Crystals of space group P1 that contain nitrogen, lattice parameter c and lattice parameter b

Here you find 9 crystals of space group P1 that contain nitrogen, each with its lattice parameter c and lattice parameter b. These numbers come from SevenNet-0+D3(BJ) calculations run in SevenNet.

| crystal | c (Å) | b (Å) |
|---|---|---|
| Mg4Zr2SiSnN8 | 6.84 | 5.8805 |
| Mg4Hf2SiSnN8 | 6.80 | 5.8380 |
| Mg4SiGe2SnN8 | 6.64 | 5.5653 |
| Cd4Si3GeN8 | 6.79 | 5.4510 |
| Al5Ga3N8 | 6.28 | 5.4371 |
| SiGe3N4O2 | 5.43 | 5.4153 |
| Mg4Si3GeN8 | 6.47 | 5.3336 |
| Zn4Si3GeN8 | 6.33 | 5.2971 |
| Si3GeN4O2 | 5.30 | 5.2875 |

The largest lattice parameter c in the table belongs to Mg4Zr2SiSnN8, with 6.84 Å, and the smallest to Si3GeN4O2, with 5.30 Å. On the whole, a larger lattice parameter c tends to come with a larger lattice parameter b. This does not hold for Mg4Si3GeN8 and Al5Ga3N8. The lattice parameter c of Mg4Si3GeN8 is larger (6.47 Å against 6.28 Å), but its lattice parameter b of 5.3336 Å is smaller than the 5.4371 Å of Al5Ga3N8. Among the entries, 4 crystals contain magnesium. Their lattice parameter c averages 6.69 Å, and that of the other crystals 6.03 Å.